Degree of spin polarisation near the Fermi level, volume per atom, Fermi velocity and formation energy for a set of crystals that contain copper

For this report I calculated the degree of spin polarisation near the Fermi level, volume per atom, Fermi velocity and formation energy of 12 crystals that contain copper, using r2SCAN in VASP, and the results are gathered in the table below.

| crystal | degree of spin polarisation (%) | volume per atom (Å³) | mean Fermi velocity (×10⁵ m/s) | formation energy (eV/atom) |
|---|---|---|---|---|
| CuF (I4/mmm) | 59.7 | 11.625 | 1.97 | -1.04 |
| Cu3Ru (Fm-3m) | 66.3 | 12.346 | 2.61 | 0.30 |
| AlCoCuIr (P3m1) | 30.5 | 12.781 | 3.21 | -0.07 |
| CoCu (CsCl type) | 66.4 | 11.159 | 3.69 | 0.30 |
| CoNiCuIr (P3m1) | 51.5 | 12.166 | 3.95 | 0.07 |
| CoCuMo2 (P3m1) | 2.5 | 13.799 | 4.44 | 0.36 |
| CoCuAgIr (P3m1) | 44.0 | 13.732 | 4.98 | 0.16 |
| CoCuRhIr (P3m1) | 17.7 | 12.960 | 4.99 | 0.02 |
| CoCu (WC type) | 44.3 | 11.260 | 5.43 | 0.11 |
| MnCu3 (Cu3Au type) | 30.6 | 12.462 | 6.35 | 0.01 |
| CoCu3 (Fm-3m) | 33.6 | 11.648 | 7.54 | 0.15 |
| MnAlCu2 (Heusler) | 10.4 | 12.913 | 8.40 | -0.24 |

CoCu (CsCl type) comes out with the highest degree of spin polarisation near the Fermi level in the table, 66.4 %, whilst CoCuMo2 has the lowest degree of spin polarisation near the Fermi level, 2.5 %. Crystals whose degree of spin polarisation near the Fermi level is higher mostly turn out to have a smaller volume per atom. Cu3Ru goes against this. Its degree of spin polarisation near the Fermi level is higher than that of CoCu (WC type) (66.3 % against 44.3 %), yet its volume per atom is larger (12.346 Å³ against 11.260 Å³). Likewise, CoCuAgIr has a higher degree of spin polarisation near the Fermi level than AlCoCuIr (44.0 % and 30.5 % respectively), but the volume per atom of CoCuAgIr is larger, with 13.732 Å³ against 12.781 Å³.